This table holds density of states near the Fermi level and change in volume per atom for 10 point defects in crystals that contain carbon, all calculated in VASP at the r2SCAN level.

| crystal | crystal structure | defect | DOS within 0.4 eV of the Fermi level (states/eV per atom) | change in volume (%) |
|---|---|---|---|---|
| Si3C | P-4m2 | 16.7% P, +1.2% biaxial strain in the (001) plane | 0.217 | -2.467 |
| VSiC2 | P3m1 | 25% Bi | 0.238 | 14.258 |
| AlMo3C2N2 | P-3m1 | 25% O | 0.247 | 2.146 |
| Hf4CN3 | Cmmm | 6.25% Zr | 0.255 | 0.343 |
| Ti2CN | I4_1/amd | 25% B | 0.272 | 1.282 |
| HfTa2C3 | P2/m | 12.5% Nb | 0.276 | 0.114 |
| TiTa2NbC4 | Cmmm | 25% B | 0.302 | 2.251 |
| Mo3Si5C8 | P3m1 | 12.5% N | 0.397 | -1.708 |
| Ta3NbC4 | P-6m2 | O-doped, cell of 32 atoms | 0.419 | -0.051 |
| Cr23C6 | Fm-3m | V-doped, cell of 29 atoms | 0.790 | 0.493 |

Within these crystals, density of states near the Fermi level says little about change in volume per atom. VSiC2 with 25% Bi has the largest change in volume per atom, 14.258 %. Si3C with 16.7% P has the smallest, -2.467 %.